We report the net spin moment per atom, formation energy and band gap of 7 crystals of space group Cm that contain oxygen, calculated at the r2SCAN level with VASP.

| crystal | net moment per atom (μB) | formation energy (eV/atom) | band gap (eV) |
|---|---|---|---|
| FeRuBi2O6 | 0.600 | -1.2247 | 0.000 |
| Ti2FeRuO6 | 0.403 | -2.1761 | 0.000 |
| Ca2Fe2BrClO4 | 1.000 | -2.2730 | 0.838 |
| TiVO4 | 0.167 | -3.0031 | 0.548 |
| ZrTi2VO8 | 0.083 | -3.2527 | 0.889 |
| HfTi2VO8 | 0.083 | -3.2936 | 0.912 |
| Hf3VO8 | 0.083 | -3.5364 | 1.219 |

The band gap and the formation energy broadly move in opposite directions: where the former is larger, the latter is usually lower. Comparing Ca2Fe2BrClO4 with TiVO4 illustrates a departure from the trend. With a band gap of 0.838 eV against 0.548 eV, Ca2Fe2BrClO4 might be expected to follow the pattern, yet its formation energy of -2.2730 eV/atom is higher than the -3.0031 eV/atom found for TiVO4. Of the crystals considered, FeRuBi2O6 has the highest formation energy, at -1.2247 eV/atom, whereas Hf3VO8 has the lowest, at -3.5364 eV/atom. Averaged over the 4 crystals that contain vanadium, the formation energy is -3.2714 eV/atom. For the other crystals the mean is -1.8913 eV/atom. Whether all of these crystals can actually be prepared is not addressed by calculations of this type, and several exist only in theory.